Computed formation energy and density: crystals that contain titanium

This page collects calculated formation energy and density for 11 crystals that contain titanium. The calculations were carried out in SevenNet at the SevenNet-0 level.

| crystal | formation energy (eV/atom) | density (g/cm³) |
|---|---|---|
| YTiC4 (Pmmm) | -0.015 | 5.4 |
| Ti3Pb2S2 (R-3m) | -0.666 | 7.2 |
| ZrTiO4 (Pnc2) | -3.203 | 4.8 |
| Hf3TiO8 (Amm2) | -3.371 | 8.9 |
| Ti2TaC3 (P-3m1) | -0.869 | 8.2 |
| Ti3Mn (Cu3Au type) | -0.047 | 5.4 |
| Ba3ZrTi2O9 (Pmm2) | -3.174 | 5.8 |
| SrCaTi2O6 (Pmm2) | -3.161 | 4.3 |
| Ba2SrTi3O9 (P4mm) | -3.152 | 5.5 |
| TiSi3C4 (P3m1) | -0.277 | 3.4 |
| TiPt (CsCl type) | -0.876 | 12.5 |

When the formation energy and the density are compared across the table, no consistent relation is found. A nearly equal formation energy (-0.869 eV/atom and -0.876 eV/atom) does not imply a similar density, as is seen for Ti2TaC3 and TiPt, with 8.2 g/cm³ and 12.5 g/cm³. A mean formation energy of -3.212 eV/atom is found for the 5 crystals that contain oxygen, compared with -0.458 eV/atom for the rest. The highest formation energy in the table is found for YTiC4 (-0.015 eV/atom), the lowest for Hf3TiO8 (-3.371 eV/atom). Not all of these crystals are necessarily possible to make. Calculations of this kind cannot show this, and some of the crystals exist only on paper.